For 14 crystals of space group P-6m2, Poisson's ratio and elastic constant C12 were computed. The method was LDA, and the program was GPAW 26.7.0. The table shows the results.

<table>
<tr><th>crystal</th><th>Poisson's ratio</th><th>C12 (GPa)</th></tr>
<tr><td>WMoTe4</td><td>0.171</td><td>30.5</td></tr>
<tr><td>MoTeSe</td><td>0.192</td><td>39.2</td></tr>
<tr><td>WMoSe4</td><td>0.195</td><td>43.4</td></tr>
<tr><td>WMoSe2S2</td><td>0.197</td><td>50.8</td></tr>
<tr><td>WMoS4</td><td>0.198</td><td>58.6</td></tr>
<tr><td>BN</td><td>0.224</td><td>226.5</td></tr>
<tr><td>BP</td><td>0.233</td><td>128.3</td></tr>
<tr><td>BaLiAs</td><td>0.237</td><td>24.7</td></tr>
<tr><td>BAs</td><td>0.237</td><td>112.6</td></tr>
<tr><td>CaLiAs</td><td>0.237</td><td>34.7</td></tr>
<tr><td>NaNbSeS</td><td>0.239</td><td>49.3</td></tr>
<tr><td>BaAgAs</td><td>0.263</td><td>49.9</td></tr>
<tr><td>BaNaAs</td><td>0.318</td><td>37.3</td></tr>
<tr><td>BaPdAs</td><td>0.330</td><td>80.5</td></tr>
</table>

Here the elastic constant C12 says little about the Poisson's ratio. No clear trend is seen.